Crystals that contain copper and their basal-plane Drude plasma energy and density of states near the Fermi level

In this section we compare 6 crystals that contain copper. With PBEsol in VASP, we calculate their basal-plane Drude plasma energy and density of states near the Fermi level, which the table lists. Unlike the other columns, the mean atomic mass is not a calculated result but follows from the formula.

```
crystal,structure,basal-plane Drude plasma energy (eV),DOS within 0.2 eV of the Fermi level (states/eV per atom),mean atomic mass (u)
Al2Cu,P4/mmm,7.53,0.29,39.2
TiCuS2,P-3m1,4.66,0.60,43.9
Ti3Cu2,I4/mmm,4.48,1.06,54.1
V3Cu2,I4/mmm,4.48,0.74,56.0
CuRu3,P-6m2,7.28,0.71,91.7
CuAg2Ru,P3m1,6.38,0.81,95.1
```

Crystals with a higher basal-plane Drude plasma energy tend to have a lower density of states near the Fermi level. The trend breaks for CuRu3 and TiCuS2. Although the basal-plane Drude plasma energy of CuRu3 is higher (7.28 eV, compared with 4.66 eV for TiCuS2), the density of states near the Fermi level of CuRu3 is higher (0.71 states/eV per atom, compared with 0.60 states/eV per atom).